Defect formation energy, gap between filled and empty levels, outward shift of the neighbours and maximum shift of a host atom of point defects in crystals that contain selenium, a worked exercise

Here 8 point defects in crystals that contain selenium are set out with their defect formation energy, gap between filled and empty levels, outward shift of the neighbours and maximum shift of a host atom. None of these figures is measured: each was computed with PBE in VASP 6.6.1.

| crystal | crystal structure | defect | defect formation energy (eV) | gap between filled and empty levels (eV) | mean outward shift of neighbours (Å) | max. shift of a host atom (Å) |
|---|---|---|---|---|---|---|
| Sn3TeSe2 | Immm | Se-on-Te antisite, cell of 30 atoms | −0.36 | 0.061 | −0.094 | 0.12 |
| Zn3Cd3Se2S4 | P3m1 | S-on-Se antisite (next to 1 Cd and 3 Zn), cell of 36 atoms | −0.08 | 0.649 | −0.089 | 0.10 |
| BiSbTe2Se | – | Sb-on-Bi antisite, sheet, cell of 35 atoms | 0.27 | 0.670 | −0.048 | 0.10 |
| Cu2ZnSnSe4 | I-4 | Cu vacancy (site 2 of 2), cell of 31 atoms | 0.51 | 0.000 | −0.074 | 0.08 |
| Sb4Te5Se | Cm | Se-on-Sb antisite (site 1 of 4), cell of 30 atoms | 1.15 | 0.000 | 0.011 | 0.34 |
| MgPb2Se2S | P-3m1 | Pb-on-Mg antisite, cell of 24 atoms | 1.51 | 0.337 | 0.165 | 0.16 |
| MgSe | rock salt | Mg vacancy, cell of 53 atoms | 1.60 | 0.000 | 0.075 | 0.07 |
| Mg5Te3Se2 | C2/m | Mg vacancy (site 3 of 3), cell of 39 atoms | 2.97 | 0.000 | 0.070 | 0.12 |

The outward shift of the neighbours and the defect formation energy broadly rise together: the crystals with a larger outward shift of the neighbours are, for the most part, those with a higher defect formation energy. This does not hold for every pair. Although the outward shift of the neighbours of the Pb-on-Mg antisite in MgPb2Se2S (0.165 Å) is larger than that of the Mg vacancy in Mg5Te3Se2 (0.070 Å), the defect formation energy of the Pb-on-Mg antisite in MgPb2Se2S is lower: 1.51 eV against 2.97 eV. Taking the 3 crystals that contain magnesium on their own, we find a mean outward shift of the neighbours of 0.103 Å. For the remainder the mean is −0.059 Å. The largest outward shift of the neighbours in the table belongs to the Pb-on-Mg antisite in MgPb2Se2S, at 0.165 Å, and the smallest to the Se-on-Te antisite in Sn3TeSe2, at −0.094 Å.